Each row of the table belongs to one of 8 crystals of space group Cmmm and gives minimum direct gap, volume per atom and formation energy, calculated with r2SCAN in GPAW.

\begin{tabular}{lrrr}
\hline
crystal & minimum direct gap (eV) & volume per atom (Å³) & formation energy (eV/atom) \\
\hline
SiGeO4 & 3.957 & 8.6 & -2.289 \\
Sc2AlInN4 & 1.358 & 11.0 & -1.310 \\
La2LuTaO7 & 3.468 & 14.6 & -3.525 \\
La2YTaO7 & 3.867 & 14.7 & -3.579 \\
LaTaO4 & 3.283 & 14.8 & -3.243 \\
ZnGeO2 & 1.055 & 14.9 & -1.001 \\
Sr4MgZnN4 & 0.512 & 19.6 & -0.660 \\
CsAsI4 & 1.191 & 50.5 & -0.773 \\
\hline
\end{tabular}

Of the crystals in the table, Sr4MgZnN4 has the highest formation energy, −0.660 eV/atom, and La2YTaO7 the lowest formation energy, −3.579 eV/atom. A tendency is clear: where the formation energy is higher, the minimum direct gap is mostly smaller. SiGeO4 runs against this: its formation energy is higher than that of La2LuTaO7 (−2.289 eV/atom against −3.525 eV/atom), yet its minimum direct gap, 3.957 eV, is larger than the 3.468 eV of La2LuTaO7. For the 3 crystals that contain lanthanum, the mean formation energy comes to −3.449 eV/atom. The other crystals give a mean of −1.207 eV/atom.